The following table reports calculated density, maximum zone-centre phonon frequency without LO shift and volume per atom for 13 crystals of space group P3m1. The calculations were made with GFN1-xTB, and tblite was used throughout.

```
crystal      density (g/cm³)  max. phonon at Γ, no LO shift (cm⁻¹)  volume per atom (Å³)
WMoSe2S2               7.604                                 414.8                18.265
Ga2In2SbAs3            5.589                                 249.0                26.576
Ge11Pb                 5.449                                 229.0                25.552
GaIn5As5P              5.409                                 323.6                26.848
Ge15Pb                 5.333                                 234.1                25.232
Ga6SbAs5               5.081                                 246.1                24.912
Al2Ga6As7N             4.773                                 557.6                21.977
Si4Ge3Sn5              4.712                                 489.0                27.127
Si5Ge3PbC3             4.701                                 760.6                17.706
NbSi3Ge2C2             4.697                                 774.1                15.309
Si7Ge2Sn7              4.528                                 449.5                26.880
Ga3In3AsP5             4.447                                 360.5                24.379
ZrSi3Ge3C              4.026                                 847.2                20.898
```

Of the crystals in the table, WMoSe2S2 has the highest density, at 7.604 g/cm³, and ZrSi3Ge3C the lowest, at 4.026 g/cm³. Crystals with a higher maximum zone-centre phonon frequency without LO shift tend, on the whole, to have a lower density. An exception is found in WMoSe2S2 and Ge15Pb. The maximum zone-centre phonon frequency without LO shift of WMoSe2S2 is higher (414.8 cm⁻¹ against 234.1 cm⁻¹), but its density, at 7.604 g/cm³, is higher than that of Ge15Pb, at 5.333 g/cm³. Al2Ga6As7N and Ga3In3AsP5 also run counter to the general trend: with 557.6 cm⁻¹ against 360.5 cm⁻¹, Al2Ga6As7N has the higher maximum zone-centre phonon frequency without LO shift, while its density (4.773 g/cm³) is higher than that of Ga3In3AsP5 (4.447 g/cm³). The 5 crystals that contain silicon have a mean density of 4.533 g/cm³, while the remaining crystals have a mean of 5.461 g/cm³.